Calculated values of the ionisation energy, band gap and electron affinity follow for 13 films that contain arsenic. The method is PBE, and the program is GPAW. Before these calculations, the structures were relaxed with PBEsol.

```
crystal	crystal structure	film	ionisation energy (eV)	band gap (eV)	electron affinity (eV)
In3SbAs2(11-20)	P3m1	6.6 Å	4.7	0.36	4.323
InAs(10-10)	wurtzite	18.7 Å	4.8	0.34	4.472
GaTlAsP(11-20)	P3m1	10.2 Å	4.8	0.65	4.202
AlGaInAs3(100)	Imm2	8.2 Å	4.9	0.99	3.883
AlInSbAs(11-20)	R3m	8.6 Å	4.9	0.90	4.001
GaInAsP(010)	Pm	10.2 Å	5.0	1.04	3.942
AgAsO2(001)	C2	6.3 Å	5.0	2.24	2.795
AlGa4InAs2P4(010)	Cm	11.9 Å	5.1	0.87	4.261
GaIn2AsP2(11-20)	P3m1	8.2 Å	5.1	1.23	3.900
Al2GaAsP2(010)	Imm2	11.7 Å	5.3	1.02	4.301
AlGaAsN(11-20)	R3m	3.5 Å	5.3	2.22	3.102
Al2InAs3(11-20)	P3m1	4.1 Å	5.4	1.78	3.659
BAsO4(100)	I-4	4.5 Å	6.4	2.84	3.596
```

In the table, BAsO4(100) has the highest ionisation energy, at 6.4 eV, and In3SbAs2(11-20) has the lowest ionisation energy, at 4.7 eV. A higher ionisation energy generally goes with a larger band gap. Compare Al2GaAsP2(010) with AgAsO2(001): the ionisation energy is 5.3 eV and 5.0 eV, so Al2GaAsP2(010) has the higher ionisation energy. The band gap of Al2GaAsP2(010) (1.02 eV) is nevertheless smaller than that of AgAsO2(001) (2.24 eV). Likewise, AlGa4InAs2P4(010) has a higher ionisation energy than AlGaInAs3(100) (5.1 eV vs. 4.9 eV) and nevertheless a smaller band gap (0.87 eV vs. 0.99 eV).